**The band gaps of crystals that contain germanium**

The following table gathers calculated band gaps for 12 crystals that contain germanium. The calculations were performed in GPAW at the revPBE level. Before these calculations, the structures were relaxed using PBEsol. The mean atomic mass requires no calculation, being determined by the composition.

```
crystal      structure  band gap (eV)  mean atomic mass (u)
WMoSi3Ge            Cm           0.00                    73
TaGe2Pb          P-4m2           0.00                   133
Ge2SnPb          P-4m2           0.00                   118
Pt4Si3Ge        Pmn2_1           0.00                   117
Co2SiGe         Pmn2_1           0.00                    55
GeSn5N8             Pm           0.36                    56
Ge3Sn3N8            Pm           0.78                    49
GeSnO4            Cmmm           1.06                    43
Zn2GeSnO6           R3           1.39                    42
Ti2SiGeN4O2         P1           2.56                    28
TiGeN2O             Cc           2.66                    33
Si2GeN4         P2_1/m           3.79                    26
```

A mean band gap of 2.03 eV is found for the 5 crystals that contain nitrogen, and one of 0.35 eV for the remaining crystals. Taken as a whole, the table shows the band gap decreasing as the mean atomic mass increases, albeit not in every case. Compare GeSn5N8 with Co2SiGe: the mean atomic mass is higher for GeSn5N8 (56 u, against 55 u), whereas the band gap is larger (0.36 eV, against 0.00 eV).